## Volume per atom and density across crystals of three elements

Calculated volume per atom and density for 18 crystals of three elements. Method: PBE+D3(BJ). Code: CP2K. Mean atomic mass was taken from the chemical formula. No calculation involved.

```
crystal   structure  mean atomic mass (u)  volume per atom (Å³)  density (g/cm³)
Zn3Cd2O5         Cm                    50                  13.8             6.03
K8SeO3        Pm-3m                    37                  25.2             2.41
B3SbP2         Imm2                    36                  13.3             4.49
CdPbO2       P2_1/m                    88                  19.3             7.54
Al6PN5         P3m1                    22                  11.6             3.12
GeSnAs2        P3m1                    85                  29.6             4.78
Bi4Te3S3       P2/m                   131                  29.8             7.33
LiAlTe2       I-42d                    72                  28.8             4.16
Sr4BiSb        Cmcm                   114                  37.5             5.03
GaAlP2         P3m1                    40                  20.3             3.24
GaAgTe2       I-42d                   108                  30.6             5.88
CaCdSb        P-62m                    91                  27.1             5.60
GePb3C2        P3m1                   120                  22.9             8.70
SrClF        P4/nmm                    47                  20.1             3.92
Al2AsP       P4/mmm                    40                  16.9             3.93
In4SbP3       I-42m                    84                  27.9             5.01
Sb2TeS2      I4/mmm                    87                  25.2             5.73
CdSnO3          R-3                    56                  13.5             6.87
```

Where the mean atomic mass is higher, the density is mostly higher as well. Sr4BiSb and CdSnO3 go against this. Mean atomic mass: 114 u for Sr4BiSb, 56 u for CdSnO3. Density: 5.03 g/cm³ for Sr4BiSb, 6.87 g/cm³ for CdSnO3. So Sr4BiSb has the higher mean atomic mass but the lower density. Sr4BiSb is the less dense one. Its atoms are heavier than those of CdSnO3. But its volume per atom is 37.5 Å³, against 13.5 Å³. Since density is mass over volume per atom, the extra room decides it. GePb3C2 has the highest density in the table, 8.70 g/cm³. K8SeO3 has the lowest, 2.41 g/cm³. Average density: 3.61 g/cm³ over the 4 crystals that contain aluminium, 5.67 g/cm³ over all others.